Table of density and volume per atom for crystals of space group Cm that contain oxygen

The table lists density and volume per atom for 12 crystals of space group Cm that contain oxygen, calculated with MACE-MPA-0 in MACE. The mean atomic mass is fixed by the formula and is not a result of the runs.

| crystal | density (g/cm³) | mean atomic mass (u) | volume per atom (Å³) |
|---|---|---|---|
| Mg2TiSiO6 | 3.61 | 22.1 | 10.1 |
| MgCoO2 | 3.91 | 28.8 | 12.2 |
| CaNbVO6 | 3.79 | 31.1 | 13.6 |
| YAlO3 | 4.22 | 32.8 | 12.9 |
| MgZn5O6 | 5.00 | 37.3 | 12.4 |
| CaZn3O4 | 4.55 | 37.5 | 13.7 |
| GdSc3O6 | 4.50 | 38.8 | 14.3 |
| Ta2Nb4O15 | 5.74 | 46.4 | 13.4 |
| BeCd3O4 | 6.10 | 51.3 | 13.9 |
| Lu2TaAsO8 | 8.38 | 61.2 | 12.1 |
| LuIn3O6 | 7.42 | 61.5 | 13.8 |
| LuYO3 | 7.60 | 62.4 | 13.6 |

Crystals with a higher density mostly have a higher mean atomic mass, with some exceptions. MgZn5O6 and GdSc3O6 go against this: MgZn5O6 has the higher density (5.00 g/cm³ against 4.50 g/cm³) but the lower mean atomic mass (37.3 u against 38.8 u). Volume per atom: 14.3 Å³ for GdSc3O6, 12.4 Å³ for MgZn5O6. Because of this, GdSc3O6 is less dense than MgZn5O6 even though its atoms are heavier. For the 3 crystals that contain lutetium, mean density is 7.80 g/cm³. For all others it is 4.60 g/cm³.